# Crystals that contain aluminium: formation energy, density and volume per atom

For 10 crystals that contain aluminium, the formation energy, density and volume per atom were calculated with optB86b-vdW, using VASP 6.6.1. The results are gathered in the table below. The mean atomic mass follows from the formula alone, so it is not among the calculated results.

\begin{tabular}{lrrrrr}
\hline
crystal & structure & formation energy (eV/atom) & density (g/cm³) & mean atomic mass (u) & volume per atom (Å³) \\
\hline
TiAl3 & I4/mmm & -0.415 & 3.414 & 32.2 & 15.7 \\
AlCo2Ag2As & P3m1 & 0.059 & 8.065 & 72.6 & 14.9 \\
TiNbAlC & P-3m1 & -0.661 & 5.237 & 44.9 & 14.3 \\
AlCu2Sn3 & Fmm2 & 0.014 & 7.253 & 85.0 & 19.5 \\
AlAuTe2 & I-42d & -0.230 & 6.588 & 119.8 & 30.2 \\
Al4TeSeS2 & P3m1 & -0.728 & 3.168 & 47.3 & 24.8 \\
Al5Ni & C2/m & -0.153 & 3.617 & 32.3 & 14.8 \\
AlCuSn & Ima2 & -0.025 & 6.554 & 69.7 & 17.7 \\
AlAgTe2 & I-42d & -0.304 & 5.284 & 97.5 & 30.6 \\
HfAl3 & I4/mmm & -0.407 & 6.330 & 64.9 & 17.0 \\
\hline
\end{tabular}

There is a tendency in the table for the mean atomic mass to be higher where the volume per atom is larger. Al4TeSeS2 and AlCo2Ag2As are one example that goes against this tendency. Al4TeSeS2 has the larger volume per atom (24.8 Å³ against 14.9 Å³), but its mean atomic mass is lower: 47.3 u against 72.6 u. Likewise, TiAl3 has a larger volume per atom than TiNbAlC (15.7 Å³ and 14.3 Å³), and still its mean atomic mass is lower, at 32.2 u for TiAl3 and 44.9 u for TiNbAlC. The volume per atom is almost the same for AlCo2Ag2As and Al5Ni, at 14.9 Å³ and 14.8 Å³. Their mean atomic masses, 72.6 u and 32.3 u, differ clearly.